### Crystals that contain nickel: mean nearest-neighbour distance, formation energy and density from calculation

Using VASP at the r2SCAN level, the mean nearest-neighbour distance, formation energy and density were worked out for 9 crystals that contain nickel, as the table shows. The average atomic mass came from the formula alone, not from the calculations.

```
crystal,mean nearest-neighbour distance (Å),formation energy (eV/atom),density (g/cm³),mean atomic mass (u)
CoNiB2 (P2_1/m),1.9332,-0.2752,7.45,34.8
CoNi3RuSi10 (Imm2),2.3196,-0.3987,5.18,41.1
CoNi2Ru2Si10 (R3m),2.3243,-0.3491,5.37,44.0
Sr2NiWO6 (I4/m),2.0735,-2.6589,6.95,51.4
TaNbV2Ni12 (Fmm2),2.4596,-0.2524,9.76,67.5
HfNiPd2Si4 (Pm),2.4497,-0.3624,7.78,70.3
NiMo2 (fluorite),2.4769,0.7260,8.89,83.5
Ni3CuAg2Sn2 (Pmm2),2.6073,0.0265,9.73,86.6
NiPd3Pt2SiGe2 (Pm),2.4196,-0.5275,12.04,104.6
```

Crystals with a larger mean nearest-neighbour distance mostly had a higher mean atomic mass as well. One exception was TaNbV2Ni12 compared with NiPd3Pt2SiGe2. Its mean nearest-neighbour distance was larger, at 2.4596 Å versus 2.4196 Å, but its mean atomic mass, at 67.5 u, was lower than the 104.6 u of NiPd3Pt2SiGe2.